## Calculated band gaps of crystals that contain arsenic

The table lists the band gaps of 6 crystals that contain arsenic, calculated with MS2 in GPAW. All structures used here had previously been relaxed with HSE06. Mean atomic masses are taken from the chemical formula rather than from the calculations.

| crystal | structure | band gap (eV) | mean atomic mass (u) |
|---|---|---|---|
| Al2CuAsS2 | I-4m2 | 1.19 | 43 |
| AlGa2As2P | Imm2 | 1.65 | 58 |
| Al2CuAsSe2 | I-4m2 | 1.07 | 58 |
| GaAs | wurtzite | 0.88 | 72 |
| Al2CuAsTe2 | I-4m2 | 1.09 | 75 |
| Ga3CuAsPTe2 | I2_12_12_1 | 0.44 | 79 |

In terms of band gap, AlGa2As2P comes top with 1.65 eV and Ga3CuAsPTe2 bottom with 0.44 eV. As a rule, though not always, a higher mean atomic mass comes with a smaller band gap. AlGa2As2P does not follow this pattern: its mean atomic mass is higher than that of Al2CuAsS2 (58 u against 43 u), yet its band gap is larger (1.65 eV against 1.19 eV). Going down the group for one element, as in Al2CuAsS2 1.19 eV, Al2CuAsSe2 1.07 eV, Al2CuAsTe2 1.09 eV, the band gap changes direction along the way.